The table below lists the density and mean nearest-neighbour distance of 7 crystals that contain oxygen. I calculate all values with PET-OMat-S in UPET 0.3.1.

<table>
<tr><th>crystal</th><th>structure</th><th>density (g/cm³)</th><th>mean nearest-neighbour distance (Å)</th></tr>
<tr><td>NaH2ClO</td><td>Cmcm</td><td>1.8</td><td>1.51</td></tr>
<tr><td>Li2Al2SiGe3O12</td><td>P1</td><td>3.9</td><td>1.76</td></tr>
<tr><td>SrO2</td><td>I4/mmm</td><td>4.6</td><td>1.89</td></tr>
<tr><td>Sr2CrAgO4</td><td>P4/mmm</td><td>5.5</td><td>2.24</td></tr>
<tr><td>AlInCu2O4</td><td>C2/m</td><td>5.7</td><td>1.91</td></tr>
<tr><td>WSi2GeO8</td><td>C2/m</td><td>6.4</td><td>1.84</td></tr>
<tr><td>La2MoN2O2</td><td>P-6m2</td><td>6.5</td><td>2.26</td></tr>
</table>

Of all the crystals here, La2MoN2O2 comes out with the largest mean nearest-neighbour distance (2.26 Å), while NaH2ClO has the smallest (1.51 Å). Crystals with a higher density mostly have a larger mean nearest-neighbour distance as well, though not without exception.

Against this tendency, WSi2GeO8 has a higher density than Sr2CrAgO4 (6.4 g/cm³ against 5.5 g/cm³) and yet a smaller mean nearest-neighbour distance (1.84 Å against 2.24 Å). WSi2GeO8 and La2MoN2O2 have nearly the same density, 6.4 g/cm³ and 6.5 g/cm³, but their mean nearest-neighbour distance differs clearly: 1.84 Å against 2.26 Å.